### Computed maximum shift of a host atom, defect formation energy and maximum gap near the Fermi level for a set of lithium interstitials

The maximum shift of a host atom, defect formation energy and maximum gap near the Fermi level given here for 9 lithium interstitials were obtained by calculation, with PBE as the method and Quantum ESPRESSO 7.5 as the code.

```
crystal  crystal structure                                                                     defect  max. shift of a host atom (Å)  defect formation energy (eV)  max. gap near the Fermi level (eV)
TiSiO4                 I-4                                          Li interstitial, cell of 25 atoms                           0.49                           0.0                                 3.8
LiNbO3                 R3c                                          Li interstitial, cell of 41 atoms                           0.44                          −0.5                                 3.0
LiNbO2            P6_3/mmc  Li interstitial, +1% biaxial strain in the (0001) plane, cell of 33 atoms                           0.33                           2.6                                 1.6
Sc4InN5               C2/m                                          Li interstitial, cell of 31 atoms                           0.29                           2.4                                 0.8
YN               rock salt                                          Li interstitial, cell of 33 atoms                           0.20                           2.0                                 0.2
HfTiO4             P-42_1m                                          Li interstitial, cell of 25 atoms                           0.13                          −1.1                                 2.7
Zn2SeS               P-4m2                                          Li interstitial, cell of 33 atoms                           0.10                           0.5                                 1.4
C                  diamond                                          Li interstitial, cell of 33 atoms                           0.09                           8.3                                 4.0
AlInP2                 R3m                                          Li interstitial, cell of 29 atoms                           0.07                           0.3                                 1.4
```

Looking at the defect formation energy column, the Li interstitial in C stands at the top with 8.3 eV, whereas the Li interstitial in HfTiO4, at −1.1 eV, has the lowest defect formation energy of the table. In this table, maximum shift of a host atom and defect formation energy show no clear relation to each other. For the 4 entries that contain oxygen, the defect formation energy averages 0.2 eV, compared with 2.7 eV for all other entries. Each defect is neutral, and its energy is for atoms exchanged with the pure elements.